For 9 films with (110) faces that contain silicon, the ionisation energy and minimum direct gap were computed at the PBEsol level in GPAW and are listed here. Structure relaxation had been done in advance, with PBE.

| crystal | crystal structure | film | ionisation energy (eV) | minimum direct gap (eV) |
|---|---|---|---|---|
| In2Si2O7(110) | C2/m | 15.7 Å | 7.3 | 2.3 |
| SiSn(110) | zinc blende | 6.4 Å, H-capped | 4.7 | 1.4 |
| HfSiO4(110) | I4_1/amd | 11.7 Å | 7.9 | 4.4 |
| Si(110) | Ia-3 | 4.7 Å, H-capped | 5.0 | 2.1 |
| LiSi2N3(110) | Cmc2_1 | 9.2 Å | 5.5 | 3.8 |
| SiS2(110) | I-42d | 12.0 Å | 6.4 | 2.5 |
| Y2Si2O7(110) | C2/m | 16.3 Å | 6.3 | 4.2 |
| SiC(110) | zinc blende | 10.9 Å, H-capped | 5.1 | 1.8 |
| SiO2(110) | C222_1 | 4.4 Å | 8.3 | 5.4 |

Crystals with a larger minimum direct gap mostly had a higher ionisation energy as well, though not in every case. The trend did not hold for LiSi2N3(110) and In2Si2O7(110): LiSi2N3(110) had the larger minimum direct gap (3.8 eV, against 2.3 eV for In2Si2O7(110)), but its ionisation energy, 5.5 eV, was lower than that of In2Si2O7(110), 7.3 eV. The 4 crystals that contain oxygen had a mean minimum direct gap of 4.1 eV, the others one of 2.3 eV.